We computed minimum direct gap, mean nearest-neighbour distance and effective electron mass with r2SCAN+SOC in the unnamed plane-wave code for 10 crystals of three elements, and the table gives the results. The mean atomic mass in the table is not a calculated result: it follows directly from the chemical formula.

```
crystal,structure,minimum direct gap (eV),mean atomic mass (u),mean nearest-neighbour distance (Å),electron mass (mₑ)
TlAgTe,Pnma,0.726,147,2.99,0.3
TlAgSe,Pnma,0.815,130,2.85,0.3
TlAgS,Pnma,0.610,115,2.71,0.3
ZnBeTe2,I-42d,2.204,82,2.51,0.3
ZnWN2,P6_3/mmc,1.768,69,2.13,0.5
MgWN2,P6_3/mmc,1.684,59,2.13,0.5
LaHO,Fddd,2.773,52,2.41,0.6
Cs2SnCl6,Fm-3m,3.176,66,2.73,0.6
Hf3SnO8,I-42m,4.545,65,2.03,0.7
Zr3HfO8,P4/mmm,3.918,48,2.20,0.9
```

On the whole, the minimum direct gap follows the effective electron mass: a crystal with a larger effective electron mass usually has a larger minimum direct gap. Look at MgWN2 and ZnBeTe2 to see that the rule is not strict: MgWN2 has a larger effective electron mass (0.5 mₑ against 0.3 mₑ), but a smaller minimum direct gap (1.684 eV against 2.204 eV). Look at TlAgS 0.610 eV, TlAgSe 0.815 eV, TlAgTe 0.726 eV: a single element moves down its group, yet the minimum direct gap follows no steady trend.